## Calculated minimum direct gaps of crystals of space group R3m that contain selenium

Listed here are the minimum direct gaps of 11 crystals of space group R3m that contain selenium, as obtained from r2SCAN calculations run in GPAW. Structural relaxation was done beforehand, with PBEsol. The mean atomic mass is given by the formula of each crystal and was not computed.

```
crystal	mean atomic mass (u)	minimum direct gap (eV)
CuSeCN	42.13	2.44
Zn2SeS	60.45	2.10
MgCdSe2	73.66	1.89
CuAsSe2	74.10	0.75
Zn2TeSe	84.33	1.09
MgPbSeS	85.63	1.60
MgHgSe2	95.71	0.74
MgPbSe2	97.36	1.87
GePbSeS	97.72	0.30
CdPbSeS	107.66	1.28
Cd2TeSe	107.85	0.68
```

The minimum direct gap ranges from 0.30 eV for GePbSeS to 2.44 eV for CuSeCN. In most cases, the crystals with a larger minimum direct gap are those with a lower mean atomic mass. The tendency does not hold for MgPbSe2 and CuAsSe2. With 1.87 eV against 0.75 eV, MgPbSe2 has the larger minimum direct gap, but with 97.36 u against 74.10 u, its mean atomic mass is higher. Likewise, CdPbSeS does not follow the tendency when set beside MgHgSe2. Although CdPbSeS has a larger minimum direct gap than MgHgSe2 (1.28 eV and 0.74 eV), its mean atomic mass is higher, at 107.66 u against 95.71 u for MgHgSe2. It should be remembered that not all of these crystals need be makeable. The calculations do not decide this, and some exist only on paper.